The table below lists electron affinity, ionisation energy and minimum direct gap for 7 films with (100) faces, all calculated with HSE06@PBE in GPAW. We did not relax the structures in this step. That had already been done with PBEsol.

| crystal | crystal structure | film | electron affinity (eV) | ionisation energy (eV) | minimum direct gap (eV) |
|---|---|---|---|---|---|
| AlGaO3(100) | C2/m | 11.7 Å | 3.18 | 8.16 | 5.0 |
| PbCl2(100) | Pnma | 11.3 Å | 2.64 | 6.51 | 3.9 |
| Al3In2P5(100) | Imm2 | 4.0 Å | 3.45 | 6.26 | 2.8 |
| MgGeN2(100) | Pna2_1 | 5.5 Å | 3.06 | 5.80 | 2.8 |
| Zn6Te5Se(100) | C2 | 19.1 Å | 3.36 | 5.68 | 2.3 |
| SiGe4(100) | C2/m | 17.2 Å, H-capped | 3.45 | 4.73 | 1.5 |
| In2SeS(100) | Pmn2_1 | 6.1 Å | 4.64 | 5.92 | 1.5 |

For electron affinity, the range runs from 2.64 eV for PbCl2(100) up to 4.64 eV for In2SeS(100). Sorting by minimum direct gap mostly sorts by electron affinity in reverse: crystals with a larger minimum direct gap generally show a smaller electron affinity. Al3In2P5(100) goes against this: its minimum direct gap is larger than that of Zn6Te5Se(100) (2.8 eV against 2.3 eV), yet its electron affinity is larger (3.45 eV against 3.36 eV).